### Calculated degree of spin polarisation near the Fermi level and net spin moment per atom for crystals of space group I4/mmm

For 12 crystals of space group I4/mmm, the degree of spin polarisation near the Fermi level and net spin moment per atom were calculated with PBE, using CP2K, and are collected in the following table. The crystal structures had been relaxed with PBEsol before these calculations were made. The mean atomic mass is not a result of the calculations but follows directly from the formula.

| crystal | degree of spin polarisation (%) | mean atomic mass (u) | net moment per atom (μB) |
|---|---|---|---|
| Fe4CoNi3 | 47 | 57 | 1.73 |
| Fe2PdPt | 44 | 103 | 1.66 |
| MnAu2 | 2 | 150 | 1.35 |
| SrFe2Bi2 | 12 | 123 | 1.01 |
| Mg4MnO5 | 26 | 23 | 0.48 |
| KFe2As2 | 65 | 60 | 0.35 |
| Ni2Cu | 72 | 60 | 0.34 |
| La2CoO4 | 76 | 57 | 0.31 |
| SrCo2As2 | 28 | 71 | 0.19 |
| LaCo2P2 | 42 | 64 | 0.19 |
| SrCo2P2 | 34 | 53 | 0.14 |
| TiAu2 | 44 | 147 | 0.12 |

When the crystals are compared by degree of spin polarisation near the Fermi level and by net spin moment per atom, no clear connection between the two is found.